## Crystals that contain aluminium: shear modulus and effective hole mass

The table lists the shear modulus and effective hole mass of 16 crystals that contain aluminium. All values were calculated with PBEsol in VASP.

| crystal | structure | shear modulus (GPa) | hole mass (mₑ) |
|---|---|---|---|
| ScAlGa2O6 | R-3 | 100.0 | 2.4 |
| ScAl3O6 | R3 | 120.0 | 1.2 |
| ScAl2InS6 | R3 | 39.5 | 1.0 |
| Al5B3N8 | Pm | 134.8 | 0.9 |
| Al3InB2N6 | P1 | 139.2 | 0.9 |
| TaAlC2 | P6_3mc | 63.5 | 0.7 |
| MgZrAlIr | F-43m | 64.8 | 0.6 |
| AlAgTeSe | I2_12_12_1 | 17.3 | 0.3 |
| Al2AsP | P-4m2 | 42.5 | 0.3 |
| Al2GaAsP2 | I-4m2 | 45.4 | 0.3 |
| Al3Ga2As2P3 | Cm | 45.3 | 0.2 |
| Al3GaB2As6 | P31m | 52.0 | 0.2 |
| AlGaIn4P6 | P3m1 | 35.5 | 0.2 |
| Al3GaSb2As2 | Pmm2 | 33.8 | 0.1 |
| Al2Ga2SbAs3 | Cmm2 | 37.6 | 0.1 |
| Al2In2Sb3As | Pmm2 | 25.6 | 0.1 |

Al3InB2N6 has the highest shear modulus in the table, 139.2 GPa. The lowest shear modulus belongs to AlAgTeSe, with 17.3 GPa. There is a trend. A higher shear modulus tends to go with a larger effective hole mass. Compare MgZrAlIr and ScAl2InS6. The shear modulus is higher for MgZrAlIr, 64.8 GPa against 39.5 GPa. Still, the effective hole mass of MgZrAlIr is smaller, 0.6 mₑ against 1.0 mₑ. Split the table in two. The 3 crystals that contain boron have a mean shear modulus of 108.7 GPa. The rest have 51.6 GPa.